The table below lists minimum direct gap, mean nearest-neighbour distance and energy above the bulk for 13 sheets that contain gallium, calculated with PBE+D3(BJ) in the unnamed code.

<table>
<tr><th>crystal</th><th>form</th><th>minimum direct gap (eV)</th><th>mean nearest-neighbour distance (Å)</th><th>energy above the bulk (J/m²)</th></tr>
<tr><td>Ga3In3TeSe5</td><td>single layer</td><td>1.78</td><td>2.54</td><td>0.3</td></tr>
<tr><td>GaSe</td><td>single layer</td><td>2.15</td><td>2.46</td><td>0.3</td></tr>
<tr><td>GaIn3Se3S</td><td>3 layers</td><td>0.90</td><td>2.54</td><td>0.3</td></tr>
<tr><td>Ga2SeS</td><td>4 layers</td><td>1.33</td><td>2.39</td><td>0.3</td></tr>
<tr><td>Ga4In2SeS5</td><td>2 layers</td><td>1.55</td><td>2.40</td><td>0.3</td></tr>
<tr><td>GaIn2Se3</td><td>2 layers</td><td>1.22</td><td>2.53</td><td>0.3</td></tr>
<tr><td>Ga2TeSe</td><td>single layer</td><td>1.25</td><td>2.51</td><td>0.3</td></tr>
<tr><td>Ga3InSe4</td><td>2 layers</td><td>1.35</td><td>2.49</td><td>0.3</td></tr>
<tr><td>GaSb3Te2Se4</td><td>single layer</td><td>0.75</td><td>2.78</td><td>0.5</td></tr>
<tr><td>Ga6TeSe3S2</td><td>single layer</td><td>1.98</td><td>2.44</td><td>0.3</td></tr>
<tr><td>Ga3SeS2</td><td>single layer</td><td>2.33</td><td>2.37</td><td>0.3</td></tr>
<tr><td>GaIn3Se4</td><td>2 layers</td><td>1.10</td><td>2.59</td><td>0.3</td></tr>
<tr><td>GaInS2</td><td>single layer</td><td>2.08</td><td>2.44</td><td>0.3</td></tr>
</table>

Ga3SeS2 has the largest minimum direct gap, 2.33 eV, and GaSb3Te2Se4 the smallest, 0.75 eV. Crystals with a larger minimum direct gap mostly have a smaller mean nearest-neighbour distance. Compare GaSe and Ga2SeS: GaSe has the larger minimum direct gap (2.15 eV, 1.33 eV), yet its mean nearest-neighbour distance of 2.46 Å is larger than that of Ga2SeS, 2.39 Å. Another exception: Ga3In3TeSe5 has a larger minimum direct gap than Ga2TeSe (1.78 eV versus 1.25 eV), while its mean nearest-neighbour distance is larger (2.54 Å versus 2.51 Å).